Films with (110) faces: band gap and electron affinity

The table below lists the band gap and electron affinity of 17 films with (110) faces, calculated with PBE in Quantum ESPRESSO 7.5.

```
crystal          crystal structure                   film  band gap (eV)  electron affinity (eV)
GeSn(110)              zinc blende        6.6 Å, H-capped            0.8                     3.8
Pb6SeS5(110)                  P2/m                  7.4 Å            1.0                     4.1
CsAu(110)                CsCl type                 15.5 Å            1.3                     2.5
Ga2InP3(110)                Cmc2_1                  7.8 Å            1.8                     3.7
ZnBeSe2(110)                 I-42d                  7.8 Å            2.7                     3.2
GaInN2(110)                  I-42d                  3.4 Å            1.4                     4.1
CaSeO3(110)                   Pnma                  5.2 Å            4.6                     1.8
Li2O(110)             antifluorite                 13.1 Å            3.4                     1.5
GaAs(110)              zinc blende                  4.1 Å            1.5                     3.7
InCuSe2(110)                 I-42d                  6.2 Å            0.8                     4.3
Cs2PtBr4F2(110)                  –  8 Å, F at the surface            1.7                     4.1
AlN(110)                 rock salt                  7.2 Å            0.7                     3.8
ZrO2(110)                 I4_1/amd                  4.3 Å            2.7                     2.6
ZnHgO2(110)                   Cmmm                  6.1 Å            0.2                     5.3
InBi(110)              zinc blende                  9.7 Å            0.2                     4.0
NaCl(110)                rock salt                  6.0 Å            4.0                     2.1
BAs(110)               zinc blende                 20.4 Å            0.3                     4.7
```

Crystals with a larger electron affinity tend to have a smaller band gap. An exception: InCuSe2(110) has a larger electron affinity than InBi(110) (4.3 eV and 4.0 eV), but the band gap of InCuSe2(110), 0.8 eV, is larger than that of InBi(110), 0.2 eV. The tendency fails for Ga2InP3(110) and CsAu(110) too. Although the electron affinity of Ga2InP3(110), 3.7 eV, is larger than that of CsAu(110), 2.5 eV, the band gap of Ga2InP3(110), 1.8 eV, is larger than that of CsAu(110), 1.3 eV. Averaged over the 4 crystals that contain oxygen, the band gap is 2.7 eV, compared with 1.4 eV for the remaining crystals.